Table of minimum direct gap and electron affinity for films that contain oxygen

Listed below are the minimum direct gap and electron affinity of 18 films that contain oxygen. All values were obtained from PW91 calculations in VASP. All crystal structures were relaxed beforehand with PBEsol.

| crystal | crystal structure | film | minimum direct gap (eV) | electron affinity (eV) |
|---|---|---|---|---|
| SnO2(100) | rutile | 7.2 Å | 1.8 | 6.3 |
| GeSnO4(010) | P2_1/c | 4.6 Å | 2.1 | 6.2 |
| SnSiO4(010) | – | 9 Å, O at the surface | 2.0 | 5.8 |
| TiO2(100) | rutile | 6.9 Å | 2.1 | 5.7 |
| AlNO4(100) | P2_1 | 11.6 Å | 2.0 | 5.4 |
| ZnO(10-10) | wurtzite | 14.0 Å | 0.9 | 5.0 |
| SiO2(0001) | P3_221 | 5.5 Å | 3.6 | 4.8 |
| Ta2O5(010) | Cmmm | 13.0 Å | 2.0 | 4.7 |
| YNbO4(001) | P2/c | 13.1 Å | 3.5 | 3.9 |
| HfTiO4(100) | I-4m2 | 7.8 Å | 3.3 | 3.9 |
| YTaO4(010) | P2/c | 16.3 Å | 4.2 | 3.6 |
| LiTaO3(11-20) | R3c | 10.3 Å | 3.5 | 3.4 |
| Sc2O3(100) | C2/m | 5.6 Å | 3.8 | 2.6 |
| LiAlO2(001) | P4_12_12 | 9.4 Å | 3.8 | 2.5 |
| ZrHfO4(010) | P2_1/m | 7.1 Å | 3.6 | 2.3 |
| MgZr2O5(001) | Cmcm | 10.4 Å | 3.9 | 1.7 |
| BeO(10-10) | wurtzite | 18.7 Å | 5.8 | 1.4 |
| Ba2CaB2O6(100) | C2/m | 12.6 Å | 3.0 | 1.1 |

With some exceptions, the crystals with a larger minimum direct gap are those with a smaller electron affinity. One deviation concerns YTaO4(010) and Ba2CaB2O6(100): with 4.2 eV against 3.0 eV, YTaO4(010) has the larger minimum direct gap, yet its electron affinity, 3.6 eV, is larger than the 1.1 eV of Ba2CaB2O6(100). GeSnO4(010) and ZnO(10-10) also depart from the trend. GeSnO4(010) has the larger minimum direct gap (2.1 eV against 0.9 eV) but the larger electron affinity (6.2 eV against 5.0 eV). The largest minimum direct gap in the table is found for BeO(10-10), with 5.8 eV. The smallest minimum direct gap is that of ZnO(10-10), with 0.9 eV. A mean minimum direct gap of 2.0 eV is found for the 3 crystals that contain tin, and one of 3.3 eV for the rest.